On the distance to the site's neighbours and substitution energy of point defects in crystals that contain boron

The following table gives calculated values of the distance to the site's neighbours and substitution energy for 7 point defects in crystals that contain boron. All calculations were carried out with PET-MAD-S 1.6 in UPET.

```json
[
  {"crystal": "LaB6", "crystal structure": "Pm-3m", "defect": "Zr-doped, cell of 28 atoms", "mean distance to neighbours (Å)": 3.1202, "substitution energy (eV)": 3.0},
  {"crystal": "TaB2", "crystal structure": "P6/mmm", "defect": "W-doped, cell of 24 atoms", "mean distance to neighbours (Å)": 2.4204, "substitution energy (eV)": 1.8},
  {"crystal": "GaB3SbAs3", "crystal structure": "Pmm2", "defect": "Ge-doped, cell of 32 atoms", "mean distance to neighbours (Å)": 2.4733, "substitution energy (eV)": 0.5},
  {"crystal": "YB6", "crystal structure": "Pm-3m", "defect": "Lu-doped, cell of 56 atoms", "mean distance to neighbours (Å)": 3.0084, "substitution energy (eV)": 0.7},
  {"crystal": "LaBC", "crystal structure": "I4mm", "defect": "Ba-doped, cell of 24 atoms", "mean distance to neighbours (Å)": 3.0199, "substitution energy (eV)": 2.0},
  {"crystal": "HfB2", "crystal structure": "P6/mmm", "defect": "Y-doped, cell of 54 atoms", "mean distance to neighbours (Å)": 2.5455, "substitution energy (eV)": 1.6},
  {"crystal": "MgB2", "crystal structure": "P6/mmm", "defect": "C-doped, cell of 72 atoms", "mean distance to neighbours (Å)": 1.6861, "substitution energy (eV)": -0.1}
]
```

Among the crystals of the table, Zr-doped LaB6 had the largest distance to the site's neighbours, at 3.1202 Å, and C-doped MgB2 the smallest, at 1.6861 Å. Where the substitution energy was higher, the distance to the site's neighbours was mostly larger too. One exception was W-doped TaB2: its substitution energy was higher than that of Lu-doped YB6 (1.8 eV against 0.7 eV), yet its distance to the site's neighbours, 2.4204 Å, was smaller than the 3.0084 Å of Lu-doped YB6.

Each defect was neutral, and its energy was taken relative to the pure elements with which atoms were exchanged.